For this screening we calculated the Fermi velocity and density of states near the Fermi level of 10 crystals of two elements using LDA as implemented in Elk 10.4.9, and the results are collected in the table. We took structures that had already been relaxed with r2SCAN. One column, the mean atomic mass, is simply worked out from the formula rather than calculated.

| crystal | mean atomic mass (u) | mean Fermi velocity (×10⁵ m/s) | DOS within 0.2 eV of the Fermi level (states/eV per atom) |
|---|---|---|---|
| CuAg (R-3m) | 85.71 | 12.11 | 0.29 |
| GaSe (rock salt) | 74.35 | 9.87 | 0.42 |
| RuW (Cmmm) | 142.45 | 4.72 | 0.48 |
| TiN (P6_3/mmc) | 30.94 | 4.75 | 0.50 |
| ScS (rock salt) | 38.51 | 7.10 | 0.54 |
| TiAl3 (Cmmm) | 32.20 | 4.61 | 0.57 |
| MoN (zinc blende) | 54.98 | 3.81 | 1.05 |
| Zr3Cu (Cu3Au type) | 84.30 | 2.90 | 1.25 |
| ZrCu (CsCl type) | 77.39 | 3.01 | 1.38 |
| RuMo (CsCl type) | 98.51 | 3.17 | 2.26 |

Among these crystals, RuMo has the highest density of states near the Fermi level, at 2.26 states/eV per atom, while CuAg has the lowest density of states near the Fermi level, at 0.29 states/eV per atom. As a rule, though not without exceptions, a crystal with a higher density of states near the Fermi level in this table has a lower Fermi velocity. Compare ScS with RuW: the density of states near the Fermi level is higher for ScS (0.54 states/eV per atom against 0.48 states/eV per atom), while the Fermi velocity is higher (7.10 ×10⁵ m/s against 4.72 ×10⁵ m/s).